# The bulk modulus, volume per atom and transverse speed of sound of crystals that contain aluminium

Using ABINIT at the PBEsol level, we obtain the bulk modulus, volume per atom and transverse speed of sound for 10 crystals that contain aluminium. The table below summarizes them. We derive the mean atomic mass from the formula alone, not from the calculations.

| crystal | structure | mean atomic mass (u) | bulk modulus (GPa) | volume per atom (Å³) | transverse speed of sound (km/s) |
|---|---|---|---|---|---|
| NbAlO4 | P2/c | 30.65 | 210.16 | 9.992 | 4.24 |
| Sc2AlInN4 | C2/m | 35.97 | 208.52 | 10.823 | 4.87 |
| Al2GaPN2 | Cm | 30.45 | 142.29 | 13.389 | 4.59 |
| Al3BP4 | P-43m | 26.96 | 99.96 | 17.982 | 4.83 |
| Al6SbP5 | P3m1 | 36.54 | 78.74 | 21.726 | 3.80 |
| AlGaCdS4 | I-4 | 48.19 | 39.95 | 22.151 | 2.50 |
| AlGaHgS4 | I-4 | 60.79 | 43.26 | 22.197 | 2.27 |
| Al2CdSe4 | I-4 | 68.89 | 36.51 | 25.266 | 2.11 |
| HgAl2Se4 | I-4 | 81.49 | 37.01 | 25.296 | 1.95 |
| Al4Sb3As | P-43m | 68.52 | 57.39 | 27.522 | 2.74 |

Among these crystals, NbAlO4 has the highest bulk modulus, 210.16 GPa, and Al2CdSe4 the lowest, 36.51 GPa. On the whole, the bulk modulus grows with the transverse speed of sound, although the trend admits exceptions.

Al3BP4 and NbAlO4 depart from the trend. With a transverse speed of sound of 4.83 km/s, Al3BP4 exceeds NbAlO4 (4.24 km/s), yet the bulk modulus of Al3BP4, 99.96 GPa, is lower than that of NbAlO4, 210.16 GPa. Consider Sc2AlInN4 and Al3BP4. Their transverse speed of sound nearly coincides at 4.87 km/s and 4.83 km/s, while the bulk modulus takes the distinct values 208.52 GPa and 99.96 GPa.